**Band gap and effective electron mass, computed for crystals that contain zirconium**

The following table gives band gap and effective electron mass for 6 crystals that contain zirconium, as calculated by VASP 6.6.1 at the LDA level. Crystal structures were relaxed with PBE before these calculations.

```
crystal      structure  band gap (eV)  electron mass (mₑ)
Sr2ZrPbO6         P4mm           0.67               0.234
Sr4ZrSn3O12       P4/m           2.57               0.401
NaLaZr2O6       P4/mmm           3.05               0.597
BaSrZr2O6         Pmma           3.07               0.491
Ba4Zr5PbO15       Cmmm           3.12               0.522
Ba3Zr2SnO9        Cmmm           3.49               0.604
```

Effective electron mass: maximum 0.604 mₑ for Ba3Zr2SnO9, minimum 0.234 mₑ for Sr2ZrPbO6. In most cases, the larger the band gap, the larger the effective electron mass.

The tendency does not hold for BaSrZr2O6 compared with NaLaZr2O6. Although BaSrZr2O6 has the larger band gap (3.07 eV, against 3.05 eV for NaLaZr2O6), its effective electron mass of 0.491 mₑ is smaller than the 0.597 mₑ of NaLaZr2O6. Crystals that contain strontium (3 entries) have a mean effective electron mass of 0.375 mₑ, the others one of 0.574 mₑ.